Using VASP at the PBEsol level, we calculated the volume per atom, band gap and density of 10 crystals of space group C222_1 that contain antimony. The table summarizes the results. Mean atomic masses follow from the composition and are not outputs of the calculations.

| crystal | volume per atom (Å³) | mean atomic mass (u) | band gap (eV) | density (g/cm³) |
|---|---|---|---|---|
| Al3SbAsP | 23.997 | 51 | 0.98 | 3.559 |
| Al3SbAs2 | 24.900 | 59 | 1.20 | 3.918 |
| LaSb3O9 | 17.561 | 50 | 1.63 | 4.715 |
| AlIn2Sb3 | 32.704 | 104 | 0.23 | 5.263 |
| AlGa2In2Sb5 | 31.105 | 100 | 0.00 | 5.364 |
| Ga3SbAs2 | 24.526 | 80 | 0.16 | 5.425 |
| AlIn2B2Sb5 | 26.135 | 89 | 0.00 | 5.636 |
| ScGaSb2 | 22.779 | 90 | 0.00 | 6.528 |
| YGaSb2 | 24.593 | 101 | 0.00 | 6.788 |
| LaGaSb2 | 26.810 | 113 | 0.00 | 7.001 |

LaGaSb2 has the highest density in the table at 7.001 g/cm³, while Al3SbAsP has the lowest at 3.559 g/cm³. In most cases, the density is lower where the band gap is larger. LaSb3O9 departs from this trend: its band gap of 1.63 eV exceeds the 0.98 eV of Al3SbAsP, yet its density of 4.715 g/cm³ is higher than the 3.559 g/cm³ of Al3SbAsP. Going down the group for the varied element, the density increases at every step (ScGaSb2 6.528 g/cm³, YGaSb2 6.788 g/cm³, LaGaSb2 7.001 g/cm³). The 5 crystals that contain gallium have a mean density of 6.221 g/cm³, the others one of 4.618 g/cm³.